Calculated with PBE in SIESTA, the mean nearest-neighbour distance and density of states near the Fermi level of 10 sheets that contain hafnium are collected in the table below.

```
crystal      mean nearest-neighbour distance (Å)  DOS within 0.2 eV of the Fermi level (states/eV per atom)
HfVSe2S2                                    2.49                                                       0.45
HfMo2TeSe5                                  2.61                                                       0.24
HfMoTe2Se2                                  2.70                                                       0.65
HfVS4                                       2.44                                                       0.47
Hf3TiTe4Se4                                 2.72                                                       0.21
HfVSe4                                      2.60                                                       0.48
HfVTe4                                      2.81                                                       0.56
HfTe2                                       2.91                                                       0.22
HfTi2TeSe5                                  2.62                                                       0.25
HfSnTe2Se2                                  2.78                                                       0.26
```

Sorting by the mean nearest-neighbour distance leaves the density of states near the Fermi level without a clear pattern. Of all entries, HfTe2 reaches the largest mean nearest-neighbour distance (2.91 Å) and HfVS4 the smallest (2.44 Å).